Listed are 7 crystals of space group P-6m2 with their degree of spin polarisation near the Fermi level, maximum atomic spin moment and density of states near the Fermi level, as calculated with SCAN in GPAW. Before these calculations, the structures were relaxed with rev-vdW-DF2.

| crystal | degree of spin polarisation (%) | max. spin moment of an atom (μB) | DOS within 0.2 eV of the Fermi level (states/eV per atom) |
|---|---|---|---|
| TaFeTe2S2 | 21 | 2.462 | 0.79 |
| ReWSe4 | 73 | 0.786 | 0.38 |
| TaFeS4 | 33 | 2.132 | 0.44 |
| NbFeTe2S2 | 14 | 2.438 | 0.62 |
| ReWS4 | 61 | 0.658 | 0.42 |
| FeBPN | 50 | 3.102 | 0.45 |
| FeSbTe2S2 | 9 | 2.197 | 0.57 |

A larger maximum atomic spin moment tends to go with a higher density of states near the Fermi level. The tendency does not hold for FeBPN and NbFeTe2S2: the maximum atomic spin moment of FeBPN is larger (3.102 μB against 2.438 μB), while its density of states near the Fermi level is lower (0.45 states/eV per atom against 0.62 states/eV per atom).